The table lists the lattice parameter a and density of 9 crystals of the Cu3Au type, which we calculate with PET-MAD-S 1.6 in UPET 0.3.1.

```
crystal,a (Å),density (g/cm³)
Mg3Sc,4.5273,2.11
ScZr3,4.5607,5.58
Nb3Sn,4.2184,8.79
LuIn3,4.5434,9.20
MgPd3,3.9285,9.41
TaCo3,3.6017,12.71
HfRh3,3.9154,13.48
InAu3,4.2030,15.78
CuAu3,4.0214,16.71
```

Crystals with a larger lattice parameter a mostly have a lower density. A case that does not fit is the comparison of CuAu3 (lattice parameter a 4.0214 Å, density 16.71 g/cm³) with TaCo3 (lattice parameter a 3.6017 Å, density 12.71 g/cm³), where the larger lattice parameter a is accompanied by a higher density. A further exception appears for InAu3 and MgPd3. Although InAu3 has the larger lattice parameter a, with 4.2030 Å against 3.9285 Å for MgPd3, the calculation gives InAu3 a density of 15.78 g/cm³, which is higher than the 9.41 g/cm³ of MgPd3. ScZr3 has the largest lattice parameter a in the table (4.5607 Å), and TaCo3 has the smallest lattice parameter a (3.6017 Å).